# Crystals that contain silicon and their volume per atom and maximum zone-centre phonon frequency without LO shift

Calculations with MACE-MPA-0 in MACE gave the volume per atom and maximum zone-centre phonon frequency without LO shift of 8 crystals that contain silicon. The table shows the results.

```
crystal       structure  volume per atom (Å³)  max. phonon at Γ, no LO shift (cm⁻¹)
La2Si3N4O3      P-42_1m                13.076                                1013.4
ZrSi7C8            P3m1                11.215                                 857.1
ZnSiO3             Pnma                 8.596                                 802.7
Ta6AlSiC4         P-6m2                12.933                                 578.5
TiVSiC              R3m                12.402                                 521.4
Ni4Ir4Si5Ge3         Pm                13.960                                 390.9
CoPtSiGe           P2_1                14.036                                 363.3
ZrSiGe2            Pmm2                19.782                                 304.3
```

In most cases, a larger volume per atom comes with a lower maximum zone-centre phonon frequency without LO shift. La2Si3N4O3 and ZnSiO3 break the pattern. The volume per atom is 13.076 Å³ for La2Si3N4O3 and 8.596 Å³ for ZnSiO3. The maximum zone-centre phonon frequency without LO shift is 1013.4 cm⁻¹ for La2Si3N4O3 and 802.7 cm⁻¹ for ZnSiO3, so that of La2Si3N4O3 is higher.

Not all of these crystals may be possible to make. The calculations do not settle this, and some exist only on paper.